# Computed volume per atom and formation energy in crystals of four elements

Here you find 12 crystals of four elements with their volume per atom and formation energy, all calculated with PBE using GPAW 26.7.0. Keep in mind that PBE tends to give slightly larger volumes than measured, so the densities here are slightly too low. Keep in mind that these calculations say nothing about whether each crystal can actually be made. Some are known only on paper.

| crystal | structure | volume per atom (Å³) | formation energy (eV/atom) |
|---|---|---|---|
| Al3NiRhRu | P4mm | 13.159 | -0.8036 |
| Sr2TlCuO5 | P4/mmm | 14.180 | -1.5616 |
| LiBe2SiGe | P4/nmm | 14.278 | 0.0314 |
| Ta2W2Si7Ge | Imm2 | 14.439 | -0.3208 |
| Ba2ZrSnO6 | Fm-3m | 14.774 | -2.7551 |
| LaTiSO2 | P4/mmm | 15.381 | -2.5052 |
| MnGaNiSn | F-43m | 16.200 | 0.1678 |
| KNaPd4O6 | R3m | 16.429 | -0.7448 |
| NaTlGeF6 | F-43m | 16.668 | -2.4471 |
| NaBiCl2F2 | P4mm | 18.329 | -1.8712 |
| ScTaPb2S6 | Fm-3m | 23.596 | -0.8006 |
| CsLuTeSe | Pmm2 | 47.028 | -1.2592 |

The formation energy and volume per atom columns show no clear relation to each other. Of all entries, CsLuTeSe has the largest volume per atom, at 47.028 Å³, and Al3NiRhRu the smallest, at 13.159 Å³.